Calculations with PET-OMat-S in UPET were carried out for 14 crystals that contain ruthenium, and the resulting formation energy and minimum optical phonon frequency are tabulated below.

\begin{tabular}{lrr}
\hline
crystal & formation energy (eV/atom) & min. optical phonon at Γ (cm⁻¹) \\
\hline
Ti2TaRuSi4 (Pmmm) & -0.3916 & -148.8 \\
Cu8Ru (I4/mmm) & 0.1276 & 132.2 \\
CoNi2RuGe4 (Pm) & -0.2508 & 98.3 \\
Pt5RuSi5Ge (Pm) & -0.5453 & 51.0 \\
TaRuN2 (P-6m2) & -0.1499 & -168.0 \\
RuMoN2 (P-6m2) & 0.1355 & -207.5 \\
Al4NiIrRu2 (R-3m) & -0.7828 & 142.9 \\
NiCuRu2 (Cm) & 0.2141 & 119.6 \\
Ni3RuN (C2/m) & 0.1511 & 75.9 \\
NbRu4MoC6 (P-6m2) & 0.3212 & 55.5 \\
VRu4Ge (P-6) & 0.0512 & 43.9 \\
Al4Co2RhRu (Pmm2) & -0.7394 & 72.6 \\
Sc2Pd3Ru3C2 (P-4m2) & -0.2723 & 64.0 \\
Al2CuRu (Amm2) & -0.5010 & 95.5 \\
\hline
\end{tabular}

At one end of the range lies NbRu4MoC6, whose formation energy of 0.3212 eV/atom is the highest in the table. At the other end lies Al4NiIrRu2, with -0.7828 eV/atom. The formation energy and the minimum optical phonon frequency appear to vary independently of each other in this set. For the 3 crystals that contain aluminium, the formation energy averages -0.6744 eV/atom. The remaining crystals average -0.0554 eV/atom. A sign convention is used for the phonon frequencies in the table: an imaginary frequency is given as a negative number. A structure with such a frequency is not stable in the form shown. It should be kept in mind that such calculations cannot establish whether every crystal listed can be made. Some are known only on paper.